Calculated values of the formation energy and band gap follow for 9 crystals of 5 elements. The method is PBEsol, and the program is Quantum ESPRESSO.

| crystal | structure | formation energy (eV/atom) | band gap (eV) |
|---|---|---|---|
| SrZrNbPbO6 | P2/m | -2.7152 | 0.0 |
| ZrHfTiPb3O9 | P3m1 | -2.5216 | 2.8 |
| CsKInAgCl6 | F-43m | -1.4132 | 0.8 |
| BaLaCuBO5 | P4bm | -2.5589 | 0.0 |
| Al6GaInAs2P6 | Cm | -0.4642 | 1.3 |
| CdSn2Pb3Te4Se2 | Cmmm | -0.3436 | 0.0 |
| BaNaSnBiO6 | F-43m | -1.6229 | 0.0 |
| ZrSi4Ge4SnC2 | Pmm2 | 0.2306 | 0.0 |
| Al3Ga2InP5N | Cm | -0.4271 | 0.0 |

Between the band gap and the formation energy there is no clear relation in this data. Of the crystals in the table, 4 contain oxygen. Their mean formation energy is -2.3546 eV/atom, against -0.4835 eV/atom for the remaining ones. Highest value of formation energy: ZrSi4Ge4SnC2, 0.2306 eV/atom. Lowest value: SrZrNbPbO6, -2.7152 eV/atom. PBEsol tends to give band gaps below the measured ones.